The table below holds 7 crystals that contain tin. Its columns give the density, volume per atom, minimum direct gap and effective electron mass. The values come from calculations with r2SCAN in VASP 6.6.1.

| crystal | density (g/cm³) | volume per atom (Å³) | minimum direct gap (eV) | electron mass (mₑ) |
|---|---|---|---|---|
| Sn3N4 (I-43d) | 6.6 | 14.85 | 0.56 | 0.1 |
| SiGe2Sn3N8 (Pm) | 5.4 | 14.10 | 1.47 | 0.2 |
| HfSnO3 (cubic perovskite) | 8.3 | 13.85 | 2.13 | 0.3 |
| HfSnPb2O6 (P4mm) | 9.6 | 13.94 | 3.10 | 0.3 |
| CaSn2PbO6 (I-42m) | 7.4 | 13.05 | 2.84 | 0.4 |
| Na2SnBiAsS6 (P3) | 4.0 | 23.93 | 1.68 | 0.5 |
| ZrSnO4 (C2) | 3.1 | 24.73 | 3.32 | 0.7 |

The range of the minimum direct gap runs from 0.56 eV for Sn3N4 to 3.32 eV for ZrSnO4. Crystals with a larger minimum direct gap mostly have a larger effective electron mass as well. This is a tendency, not a strict rule. Compare HfSnPb2O6 with Na2SnBiAsS6. The minimum direct gap of HfSnPb2O6 is larger, 3.10 eV against 1.68 eV. But the effective electron mass of HfSnPb2O6 is smaller, 0.3 mₑ against 0.5 mₑ. The 4 crystals that contain oxygen have a mean minimum direct gap of 2.85 eV. The others have a mean of 1.24 eV. Keep one limit in mind. Such calculations cannot show that every crystal here can be made. Some have only been described on paper.